This table gives calculated values of the minimum direct gaps for 7 crystals that contain silicon. The calculations were carried out with G0W0@PBE in VASP. The atomic positions and cell shapes were optimized in advance with another method, PBE+D3(BJ). The column for mean atomic mass comes from the chemical formula alone and not from the calculations.

| crystal | structure | minimum direct gap (eV) | mean atomic mass (u) |
|---|---|---|---|
| SiCO4 | Cmmm | 4.14 | 17 |
| SiS2 | I-42d | 4.19 | 31 |
| SiS2 | CdI2 type | 2.99 | 31 |
| SiS2 | Ibam | 4.87 | 31 |
| SiGeS4 | P-4m2 | 2.97 | 38 |
| SiSnS4 | P-4m2 | 2.70 | 46 |
| SiPbS4 | P-4m2 | 1.49 | 61 |

Crystals with a larger minimum direct gap tend to have a lower mean atomic mass, although the relation is not strict. The comparison of SiS2 (Ibam) with SiCO4 runs against this pattern. Although SiS2 (Ibam) has a larger minimum direct gap (4.87 eV versus 4.14 eV), its mean atomic mass of 31 u is higher than that of SiCO4 (17 u). A clear trend appears in the series SiGeS4 2.97 eV, SiSnS4 2.70 eV, SiPbS4 1.49 eV. Here a single element moves down its group, and the minimum direct gap becomes smaller each time.